Results for crystals of space group Cm that contain molybdenum: longitudinal speed of sound, Debye temperature and formation energy

Calculated values of longitudinal speed of sound, Debye temperature and formation energy are given below for 9 crystals of space group Cm that contain molybdenum. All were obtained with PET-OMAD-S in UPET 0.3.1.

| crystal | longitudinal speed of sound (km/s) | elastic Debye temperature (K) | formation energy (eV/atom) |
|---|---|---|---|
| Ti3Mo3C5 | 7.63 | 657 | -0.61 |
| Ti4Al3Mo | 6.40 | 457 | -0.24 |
| TaNbMo4P6 | 6.61 | 501 | -0.85 |
| CaMgMo2N6 | 6.08 | 460 | -0.63 |
| ZnAlRe2Mo2 | 5.13 | 353 | -0.03 |
| ZrHfTi2MoN5 | 7.01 | 566 | -1.61 |
| WMoAs2P2 | 5.91 | 451 | -0.33 |
| W2MoSi5Ge | 6.77 | 576 | -0.42 |
| WMo2N3 | 7.31 | 645 | -0.55 |

Crystals with a higher longitudinal speed of sound tend to have a higher Debye temperature as well, though not without exceptions. The tendency does not hold for Ti4Al3Mo compared with CaMgMo2N6. With longitudinal speed of sound values of 6.40 km/s and 6.08 km/s, their Debye temperatures are 457 K and 460 K, so the Debye temperature of Ti4Al3Mo is lower. Averaged over the 3 crystals that contain titanium, the longitudinal speed of sound is 7.01 km/s. For the remaining crystals the average is 6.30 km/s. The longitudinal speed of sound is highest for Ti3Mo3C5, with 7.63 km/s, and lowest for ZnAlRe2Mo2, with 5.13 km/s.